# Crystals that contain germanium with their calculated transverse speed of sound, Poisson's ratio and bulk modulus

The table lists the transverse speed of sound, Poisson's ratio and bulk modulus of 14 crystals that contain germanium. All values were calculated with PBEsol in GPAW 26.7.0.

```
crystal,structure,transverse speed of sound (km/s),Poisson's ratio,bulk modulus (GPa)
MgGeAsP,I2_12_12_1,2.8,0.3096,63
K2GeF6,P-3m1,1.9,0.3051,29
Ti2GeSnO8,Cmm2,4.4,0.2926,222
GeSnO4,Cmmm,4.0,0.2883,217
Si5Ge3,Amm2,3.5,0.2802,77
Si2GeO6,Cm,5.2,0.2608,221
Si2GeSnO8,Pm,5.1,0.2604,250
ZnGeAsP,I2_12_12_1,3.1,0.2536,76
Ge3Sn,P-4m2,2.6,0.2464,60
GeSnTeSe,R3m,2.2,0.2256,45
GeSe,rock salt,2.9,0.2016,68
Ge2TeSe,P4/mmm,2.8,0.1965,62
Mg6SiGeSn,Imm2,3.6,0.1949,51
BaGaGeH,P3m1,2.6,0.1900,49
```

Crystals with a higher bulk modulus tend to have a higher transverse speed of sound as well. MgGeAsP and Mg6SiGeSn go against this. Although MgGeAsP has the higher bulk modulus of the two (63 GPa and 51 GPa), its transverse speed of sound of 2.8 km/s is lower than the 3.6 km/s of Mg6SiGeSn.

Among these crystals, Si2GeSnO8 has the highest bulk modulus (250 GPa) and K2GeF6 the lowest bulk modulus (29 GPa). Taken as a group, the 4 crystals that contain oxygen have a mean bulk modulus of 228 GPa. The remaining crystals have a mean of 58 GPa.